## Ionisation energy, band gap and electron affinity in a set of films that contain oxygen

Listed below are 19 films that contain oxygen together with their ionisation energy, band gap and electron affinity, each obtained from an AM05 calculation in SIESTA. Note on method: the structures were relaxed with PBEsol ahead of, and independently of, the calculations reported here.

| crystal | crystal structure | film | ionisation energy (eV) | band gap (eV) | electron affinity (eV) |
|---|---|---|---|---|---|
| GeSnO4(001) | P-42_1m | 6.1 Å | 7.67 | 1.2 | 6.4 |
| GeO2(110) | rutile | 15.7 Å | 7.64 | 1.3 | 6.3 |
| BeO(10-10) | wurtzite | 7.0 Å | 7.45 | 6.1 | 1.3 |
| Zn2GeSn2O8(100) | C2/m | 15.6 Å | 7.07 | 1.8 | 5.3 |
| TaAlO4(010) | Pbcn | 16.9 Å | 6.89 | 3.1 | 3.7 |
| InAgGe2O6(11-20) | R-3 | 10.4 Å | 6.78 | 1.3 | 5.5 |
| TiO2(101) | P4_2/mnm | 5.0 Å | 6.78 | 2.5 | 4.3 |
| Al2O3(0001) | – | 9 Å, Al at the surface | 6.69 | 5.1 | 1.6 |
| TaNO(001) | P2_1/c | 10.2 Å | 6.67 | 1.8 | 4.9 |
| VTlO3(010) | Pbcm | 11.0 Å | 6.63 | 2.7 | 3.9 |
| TaNbO5(010) | Cm | 7.7 Å | 6.20 | 2.3 | 3.9 |
| InHO2(100) | Pmn2_1 | 8.2 Å | 6.10 | 1.5 | 4.6 |
| In2O3(0001) | R-3c | 4.9 Å | 5.57 | 1.4 | 4.2 |
| NbCuO3(11-20) | R-3c | 7.7 Å | 5.44 | 1.0 | 4.5 |
| Ba2TaBiO6(010) | C2/m | 6.0 Å | 4.91 | 3.2 | 1.8 |
| Al3InO6(0001) | – | 9 Å, In at the surface | 4.48 | 2.3 | 2.2 |
| HfO2(100) | P4_2/nmc | 5.4 Å | 4.45 | 2.7 | 1.8 |
| MgSnO2(010) | P2_1/m | 3.5 Å | 4.43 | 1.7 | 2.7 |
| LuYO3(11-20) | P6_3/mmc | 5.5 Å | 3.89 | 2.6 | 1.3 |

- There is a general tendency for the band gap to be smaller where the electron affinity is larger, although the pattern is not strict.
- An exception is TiO2(101) compared with MgSnO2(010): although the electron affinity of TiO2(101) is larger (4.3 eV against 2.7 eV), its band gap is larger (2.5 eV against 1.7 eV).
- The largest band gap in the table belongs to BeO(10-10) (6.1 eV). The smallest band gap belongs to NbCuO3(11-20) (1.0 eV).